## Survey of maximum zone-centre phonon frequency without LO shift and elastic constant C11 in crystals that contain selenium

Listed below are 9 crystals that contain selenium with their maximum zone-centre phonon frequency without LO shift and elastic constant C11. All values were computed with MACE-MPA-0 using MACE.

| crystal | max. phonon at Γ, no LO shift (cm⁻¹) | C11 (GPa) |
|---|---|---|
| Sn5Te2Se3 (R-3m) | 145.01 | 70 |
| CdSe (zinc blende) | 146.16 | 48 |
| ZnPbSe2 (R-3m) | 151.96 | 70 |
| GaAuSe2 (P3m1) | 229.14 | 50 |
| TiSnSe (P3m1) | 234.10 | 76 |
| ZnPb2Se3 (I4/mmm) | 235.66 | 52 |
| MgCd2SeS2 (P3m1) | 325.62 | 75 |
| YCuSeO (R3m) | 347.81 | 165 |
| Mg3HgSe2S2 (P3m1) | 352.22 | 76 |

Mg3HgSe2S2 shows the highest maximum zone-centre phonon frequency without LO shift of the set, 352.22 cm⁻¹, and Sn5Te2Se3 the lowest, 145.01 cm⁻¹. Where the maximum zone-centre phonon frequency without LO shift is higher, the elastic constant C11 is mostly higher too. Compare GaAuSe2 and Sn5Te2Se3. The maximum zone-centre phonon frequency without LO shift is higher for GaAuSe2 (229.14 cm⁻¹) than for Sn5Te2Se3 (145.01 cm⁻¹), while the elastic constant C11 is lower for GaAuSe2 (50 GPa) than for Sn5Te2Se3 (70 GPa). YCuSeO and Mg3HgSe2S2 have nearly the same maximum zone-centre phonon frequency without LO shift, 347.81 cm⁻¹ and 352.22 cm⁻¹, but clearly different elastic constants C11, 165 GPa and 76 GPa.